The mean nearest-neighbour distance and density of selected crystals that contain zinc, as calculated

For 8 crystals that contain zinc, we report the mean nearest-neighbour distance and density as obtained from calculations with PET-OMAD-S, run in UPET. The mean atomic mass listed here follows from the formula and is therefore independent of the calculations.

| crystal | structure | mean nearest-neighbour distance (Å) | mean atomic mass (u) | density (g/cm³) |
|---|---|---|---|---|
| TiZnO3 | R3c | 1.888 | 32.2 | 5.257 |
| ZnSnN2 | P-4m2 | 2.047 | 53.0 | 6.577 |
| Zn2BeCu3 | P-3m1 | 2.419 | 55.1 | 7.965 |
| ZnSnAsN | R3m | 2.160 | 68.3 | 6.059 |
| ZnCdO2 | P4/mmm | 2.254 | 52.4 | 7.548 |
| Nb3ZnNi | I4mm | 2.682 | 80.6 | 8.684 |
| Zn4HgTe2SeS2 | R3m | 2.448 | 86.0 | 5.894 |
| ZnCdC4S4N4 | I-4 | 1.459 | 29.3 | 2.393 |

The densities and mean nearest-neighbour distances in the table broadly rise together, so that a crystal with a higher density usually also has a larger mean nearest-neighbour distance. An example that runs the other way is ZnSnN2, whose density of 6.577 g/cm³ is higher than the 5.894 g/cm³ of Zn4HgTe2SeS2, while its mean nearest-neighbour distance, 2.047 Å, is smaller than the 2.448 Å found for Zn4HgTe2SeS2.

Among the crystals listed, the highest density belongs to Nb3ZnNi (8.684 g/cm³) and the lowest density to ZnCdC4S4N4 (2.393 g/cm³). For the 3 crystals that contain nitrogen, the mean density comes to 5.010 g/cm³, against 7.070 g/cm³ for the other entries.